### The minimum direct gap and volume per atom of crystals of two elements from calculation

We calculated the minimum direct gap and volume per atom of 13 crystals of two elements with r2SCAN, using VASP, and collected the results in the table below. Unlike the other columns, the mean atomic mass was derived from the formula rather than calculated.

| crystal | mean atomic mass (u) | minimum direct gap (eV) | volume per atom (Å³) |
|---|---|---|---|
| HgTe (P3_221) | 164.09 | 1.060 | 32.767 |
| YN (rock salt) | 51.46 | 1.004 | 14.672 |
| LiI (zinc blende) | 66.92 | 5.048 | 32.949 |
| Ba2Si (antifluorite) | 100.92 | 0.182 | 43.193 |
| CdF2 (P6_222) | 50.14 | 4.428 | 32.213 |
| Os2Ge3 (P-4c2) | 119.67 | 1.006 | 15.525 |
| SnO2 (Pbca) | 50.24 | 1.986 | 12.691 |
| Li3N (P6/mmm) | 8.71 | 1.740 | 10.930 |
| MgO (Pm-3n) | 20.15 | 3.399 | 14.381 |
| CoF2 (rutile) | 32.31 | 1.788 | 11.519 |
| NaN3 (C2/m) | 16.25 | 4.902 | 13.790 |
| SnO2 (C222_1) | 50.24 | 2.798 | 22.715 |
| AgCl (P6_3/mmc) | 71.66 | 1.780 | 25.268 |

The extremes of the volume per atom were 43.193 Å³ for Ba2Si and 10.930 Å³ for Li3N. In general, a higher mean atomic mass went together with a larger volume per atom, although not in every case. Against this tendency, the mean atomic mass of YN (51.46 u) exceeded that of CdF2 (50.14 u), while the volume per atom of YN, at 14.672 Å³, was smaller than that of CdF2, at 32.213 Å³. A mean volume per atom of 13.131 Å³ was found for the 3 crystals that contain nitrogen, and one of 24.322 Å³ for the rest. For CdF2 and SnO2 (Pbca), the mean atomic mass was almost equal (50.14 u against 50.24 u), whereas the volume per atom differed clearly (32.213 Å³ against 12.691 Å³).